# Degree of spin polarisation near the Fermi level, net spin moment per atom and mean nearest-neighbour distance of crystals of space group I4/m

We calculate the degree of spin polarisation near the Fermi level, net spin moment per atom and mean nearest-neighbour distance of 7 crystals of space group I4/m with PBE, using VASP, and collect the results below.

```
crystal	degree of spin polarisation (%)	net moment per atom (μB)	mean nearest-neighbour distance (Å)
Ca2TiRuO6	94.2	0.200	2.0584
Sr2RuSnO6	99.7	0.200	2.1325
Sr2HfRuO6	98.7	0.200	2.1376
ZrRuPb2O6	96.8	0.200	2.1458
Sr2TiMoS6	27.1	0.093	2.5315
Sr2MgReS6	46.2	0.079	2.5175
CaMnS3	54.7	0.049	2.4557
```

A larger mean nearest-neighbour distance usually goes with a lower degree of spin polarisation near the Fermi level in this set. One exception is Sr2HfRuO6 compared with Ca2TiRuO6. Its mean nearest-neighbour distance is larger (2.1376 Å against 2.0584 Å), while its degree of spin polarisation near the Fermi level is higher (98.7 % against 94.2 %). Sr2TiMoS6 tops the table in mean nearest-neighbour distance with 2.5315 Å. Ca2TiRuO6 sits at the bottom with 2.0584 Å.